Calculated band gap, electron affinity and ionisation energy of films that contain barium

Calculations with LAK in VASP provided the band gap, electron affinity and ionisation energy for the 8 films that contain barium in the following table. Before these calculations, all structures had been relaxed with r2SCAN.

| crystal | crystal structure | film | band gap (eV) | electron affinity (eV) | ionisation energy (eV) |
|---|---|---|---|---|---|
| Ba2YNbO6(110) | Fm-3m | 6.0 Å | 2.5 | 2.749 | 5.247 |
| BaCd2P2(10-11) | P-3m1 | 3.4 Å | 1.6 | 2.438 | 4.051 |
| Ba2TlPCl2(11-20) | P-6m2 | 8.9 Å | 0.6 | 2.278 | 2.920 |
| BaSrTe2(001) | – | 13 Å, Ba at the surface | 2.1 | 2.170 | 4.229 |
| BaCl2(001) | Pnma | 4.7 Å | 6.3 | 1.927 | 8.237 |
| BaO2(001) | I4/mmm | 6.8 Å | 3.1 | 1.591 | 4.685 |
| BaGeO3(001) | P2_12_12_1 | 6.4 Å | 4.2 | 1.313 | 5.505 |
| BaCSNCl(010) | P2_1/m | 7.0 Å | 4.4 | 1.289 | 5.709 |

The electron affinity ranges from 1.289 eV for BaCSNCl(010) to 2.749 eV for Ba2YNbO6(110). In general, a larger band gap goes with a smaller electron affinity in this table, though not in every case. For Ba2YNbO6(110) and Ba2TlPCl2(11-20), the tendency is reversed. Although Ba2YNbO6(110) has the larger band gap (2.5 eV against 0.6 eV), its electron affinity of 2.749 eV is larger than that of Ba2TlPCl2(11-20), 2.278 eV.